### Tabulated densities of states near the Fermi level for crystals that contain silicon

The densities of states near the Fermi level of 19 crystals that contain silicon were calculated with PBE by means of FLEUR MaX-R8.1. The values are reported in the table below. The geometries had been obtained in advance by relaxation with r2SCAN. The mean atomic mass given in the table is not a result of the calculations but follows directly from the formula.

```
crystal               DOS within 0.2 eV of the Fermi level (states/eV per atom)  mean atomic mass (u)
LuOs2Si2 (I4/mmm)                                                         0.581                122.32
W2SiGe (Pmmm)                                                             0.665                117.10
PtSi (Pnma)                                                               0.240                111.58
WMoSiGe (Pmm2)                                                            0.367                 95.13
WSiGe (I4mm)                                                              0.148                 94.85
TaWSi2Ge2 (C2)                                                            0.389                 94.37
WSi2 (P6/mmm)                                                             0.418                 80.00
WSi2 (fluorite)                                                           0.805                 80.00
Cd3SiS (P3m1)                                                             0.404                 79.47
WSiC (I4mm)                                                               0.609                 74.65
ZrRuSi (P-62m)                                                            0.457                 73.46
HfTi2TaSi4 (Pmm2)                                                         0.541                 70.94
HfTiSi2 (R-3m)                                                            0.249                 70.63
HfTi2MoSi4 (Pmm2)                                                         0.572                 60.31
Si2Sn (antifluorite)                                                      0.594                 58.29
TaSiC2 (P-6m2)                                                            0.416                 58.26
ZrTi3Si2Ge2 (Pm)                                                          0.429                 54.53
ZrTi3Si4 (Pm)                                                             0.314                 43.40
TiSi (Pnma)                                                               0.309                 37.98
```

The values of the mean atomic mass are scattered without apparent order when they are set against the density of states near the Fermi level.

The calculations do not establish that every one of these crystals can be made, and a number of them exist only on paper.